## Results for films with (0001) faces: mean nearest-neighbour distance and surface energy

Calculations with MACE-MPA-0, performed in MACE 0.3.16, provide the mean nearest-neighbour distance and surface energy of the 18 films with (0001) faces tabulated below.

| crystal | crystal structure | film | mean nearest-neighbour distance (Å) | surface energy (J/m²) |
|---|---|---|---|---|
| Ti(0001) | P6/mmm | 15.8 Å | 2.70 | 2.4 |
| Co(0001) | P6_3/mmc | 14.1 Å | 2.45 | 2.2 |
| Zr(0001) | hcp | 7.7 Å | 3.10 | 1.4 |
| Pd2Rh(0001) | CdI2 type | 20.2 Å | 2.76 | 1.3 |
| Ru(0001) | hcp | 4.3 Å | 2.58 | 2.5 |
| La(0001) | hcp | 6.0 Å | 3.50 | 0.5 |
| ZnAg3(0001) | P6_3/mmc | 9.3 Å | 2.88 | 0.7 |
| GeO2(0001) | P3_121 | 9.6 Å | 1.76 | 0.5 |
| Na3Sb(0001) | P6_3/mmc | 14.2 Å | 3.13 | 0.2 |
| La2O3(0001) | P-3m1 | 6.2 Å | 2.43 | 0.6 |
| Ga3Pt2(0001) | P-3m1 | 20.9 Å | 2.57 | 0.9 |
| In3Ni2(0001) | P-3m1 | 10.6 Å | 2.69 | 0.9 |
| Sc2O3(0001) | R-3c | 9.4 Å | 2.04 | 1.3 |
| ReW4(0001) | R-3m | 9.1 Å | 2.62 | 3.7 |
| NbSi2(0001) | P6_222 | 8.8 Å | 2.59 | 1.9 |
| InCu3O2(0001) | R-3m | 6.5 Å | 1.94 | 0.1 |
| Ni(0001) | hcp | 22.1 Å | 2.48 | 2.6 |
| MoSiSn(0001) | P3_212 | 7.0 Å | 2.63 | 0.9 |

The mean nearest-neighbour distance ranges from 1.76 Å for GeO2(0001) to 3.50 Å for La(0001). No clear relation between surface energy and mean nearest-neighbour distance can be seen in this table.